# Comparison of electron affinity, mean nearest-neighbour distance and minimum direct gap across films that contain oxygen

For 14 films that contain oxygen, we calculated the electron affinity, mean nearest-neighbour distance and minimum direct gap with PBEsol in VASP, and the results are collected below.

| crystal | crystal structure | film | electron affinity (eV) | mean nearest-neighbour distance (Å) | minimum direct gap (eV) |
|---|---|---|---|---|---|
| Sr2InPO6(110) | Fm-3m | 8.2 Å | 4.992 | 1.928 | 0.16 |
| CdO(110) | – | 9 Å, Cd at the surface | 5.247 | 2.145 | 0.51 |
| ZnO(100) | P4_2/mnm | 11.0 Å | 4.765 | 1.905 | 0.96 |
| ScAl2InO6(10-10) | P-3m1 | 11.2 Å | 3.884 | 1.899 | 1.94 |
| ScInO3(11-20) | P6_3/mmc | 6.9 Å | 3.276 | 2.021 | 2.04 |
| BaO2(110) | I4/mmm | 13.3 Å | 1.054 | 1.865 | 2.17 |
| ScZnInO4(11-20) | R3m | 3.4 Å | 3.654 | 1.960 | 2.36 |
| ZrO2(001) | rutile | 4.8 Å | 2.157 | 2.002 | 2.53 |
| LaLuO3(001) | Pnma | 5.8 Å | 2.278 | 2.171 | 3.12 |
| Li4TaAlO6(010) | Amm2 | 5.2 Å | 1.993 | 1.850 | 3.30 |
| ZrTiO4(100) | C2/m | 12.2 Å | 3.824 | 1.902 | 3.43 |
| CaSc2ZrO6(010) | P2_1/c | 5.1 Å | 1.738 | 1.982 | 3.44 |
| SiO2(110) | – | 12 Å, O at the surface | 4.106 | 1.733 | 3.89 |
| Sc2O3(0001) | – | 7 Å, O at the surface | 3.629 | 2.024 | 4.95 |

Knowing the mean nearest-neighbour distance of a crystal in this table tells one little about its minimum direct gap. The mean nearest-neighbour distance ranges from 1.733 Å for SiO2(110) up to 2.171 Å for LaLuO3(001). ZnO(100) and ZrTiO4(100) have almost the same mean nearest-neighbour distance (1.905 Å and 1.902 Å), but their minimum direct gap differs clearly: 0.96 eV against 3.43 eV.